The Fermi velocity, maximum atomic spin moment, density of states near the Fermi level and degree of spin polarisation near the Fermi level of crystals of two elements

The table collects calculated Fermi velocity, maximum atomic spin moment, density of states near the Fermi level and degree of spin polarisation near the Fermi level for 7 crystals of two elements. The method was revPBE, and the program FLEUR. The crystal structures had been relaxed beforehand with another method, PBE.

| crystal | structure | mean Fermi velocity (×10⁵ m/s) | max. spin moment of an atom (μB) | DOS within 0.2 eV of the Fermi level (states/eV per atom) | degree of spin polarisation (%) |
|---|---|---|---|---|---|
| MnGa | P4/mmm | 5.3 | 2.56 | 0.469 | 28.0 |
| CrIr3 | Cu3Au type | 5.5 | 1.78 | 0.727 | 42.0 |
| TiCo | CsCl type | 3.6 | 0.99 | 0.848 | 50.8 |
| FeCo | CsCl type | 4.1 | 2.84 | 0.667 | 54.2 |
| Fe3Pt | Cu3Au type | 2.9 | 2.79 | 1.095 | 65.1 |
| NiAu | R-3m | 2.9 | 0.48 | 1.268 | 68.2 |
| Ni2Pd | CdI2 type | 2.5 | 0.79 | 1.649 | 77.2 |

As a rule, though not always, the crystals whose Fermi velocity is higher are those whose degree of spin polarisation near the Fermi level is lower. Compare CrIr3 with MnGa. The Fermi velocity of CrIr3 is 5.5 ×10⁵ m/s, that of MnGa 5.3 ×10⁵ m/s, and yet the degree of spin polarisation near the Fermi level of CrIr3 (42.0 %) is higher than that of MnGa (28.0 %). The highest Fermi velocity in the table belongs to CrIr3, at 5.5 ×10⁵ m/s, and the lowest to Ni2Pd, at 2.5 ×10⁵ m/s.